**Lattice parameter a, density and band gap for a set of crystals of space group R3m**

This table holds 9 crystals of space group R3m. The lattice parameter a, density and band gap shown for each were calculated with vdW-DF-cx in VASP.

| crystal | a (Å) | density (g/cm³) | band gap (eV) |
|---|---|---|---|
| MoTeS | 3.33 | 6.808 | 0.4 |
| NbSe2 | 3.44 | 6.473 | 0.0 |
| InSbSe3 | 4.01 | 6.093 | 0.4 |
| Zn2TeS | 4.06 | 5.074 | 0.3 |
| GeSb2Se4 | 4.00 | 5.927 | 0.2 |
| Cd5TeS4 | 4.23 | 5.067 | 0.0 |
| WS2 | 3.15 | 7.771 | 1.0 |
| NbO2 | 2.98 | 5.460 | 0.0 |
| CdS | 4.14 | 4.780 | 1.1 |

On the whole, density falls as lattice parameter a rises in this table, though not in every case. Not every pair fits. The density of NbSe2 is higher than that of NbO2 (6.473 g/cm³ against 5.460 g/cm³), although the lattice parameter a of NbSe2 is larger (3.44 Å against 2.98 Å). The lattice parameter a ranges from 2.98 Å for NbO2 up to 4.23 Å for Cd5TeS4.